Mean nearest-neighbour distance and Debye temperature for crystals of space group P2/m: calculated values

Listed below are 14 crystals of space group P2/m with their mean nearest-neighbour distance and Debye temperature. All values were calculated with PET-OMat-S in UPET.

| crystal | mean nearest-neighbour distance (Å) | elastic Debye temperature (K) |
|---|---|---|
| Nb3W | 2.8201 | 193.5 |
| TiTaAg2 | 2.8450 | 232.8 |
| CrMoSb4 | 2.7214 | 247.7 |
| BaCaMg4Sb4 | 2.9822 | 250.2 |
| V4GeSn3 | 2.5859 | 269.0 |
| NaCrMoS4 | 2.4657 | 280.4 |
| TaW7 | 2.7543 | 339.2 |
| Sc4Fe3CoRh4 | 2.5907 | 370.7 |
| MnFe2Co | 2.4404 | 458.4 |
| Hf5NbN6 | 2.2390 | 469.6 |
| HfTiN2 | 2.1686 | 571.2 |
| Y3Sc2InN6 | 2.3324 | 602.6 |
| Zr2TiN3 | 2.2106 | 659.2 |
| HfTi2VN4 | 2.1377 | 660.6 |

Where the Debye temperature is higher, the mean nearest-neighbour distance is mostly smaller. This does not hold for BaCaMg4Sb4 and Nb3W. The Debye temperature of BaCaMg4Sb4 is higher (250.2 K against 193.5 K), but its mean nearest-neighbour distance is larger, at 2.9822 Å against 2.8201 Å.

It should be kept in mind that these calculations do not establish whether every crystal listed can be made. Some are known only on paper.